The table lists the band gap and density of 15 crystals that contain indium, calculated with PBE+D2 in Quantum ESPRESSO.

| crystal | structure | band gap (eV) | density (g/cm³) |
|---|---|---|---|
| Al3InN4 | P-43m | 2.45 | 4.453 |
| GaIn2AsP2 | Imm2 | 0.68 | 5.048 |
| InAlN2 | R3m | 0.83 | 5.380 |
| ScAl2InN4 | I-4m2 | 1.96 | 5.386 |
| InAlN2 | P-4m2 | 1.12 | 5.432 |
| InBrO | Pmmn | 2.09 | 5.488 |
| Sr2VInO6 | Fm-3m | 1.66 | 5.707 |
| GaIn2Sb2As | Imm2 | 0.00 | 5.749 |
| Sr2InPO6 | Fm-3m | 1.26 | 5.940 |
| Y2ScInN4 | I-4m2 | 0.83 | 6.098 |
| AlIn3N4 | P-43m | 0.53 | 6.231 |
| InCuO2 | P6_3/mmc | 0.37 | 6.286 |
| InN | zinc blende | 0.00 | 6.879 |
| YInN2 | P4/mmm | 0.00 | 6.958 |
| InNiPd2 | F-43m | 0.00 | 10.493 |

InAlN2 (R3m) and ScAl2InN4 have nearly the same density, 5.380 g/cm³ and 5.386 g/cm³, but their band gap differs clearly, 0.83 eV against 1.96 eV. The band gap mostly decreases as the density increases, so a higher density usually means a smaller band gap. A departure from this pattern appears for Sr2VInO6 and GaIn2AsP2. The density is higher for Sr2VInO6 (5.707 g/cm³) than for GaIn2AsP2 (5.048 g/cm³), yet the band gap is larger for Sr2VInO6 (1.66 eV) than for GaIn2AsP2 (0.68 eV).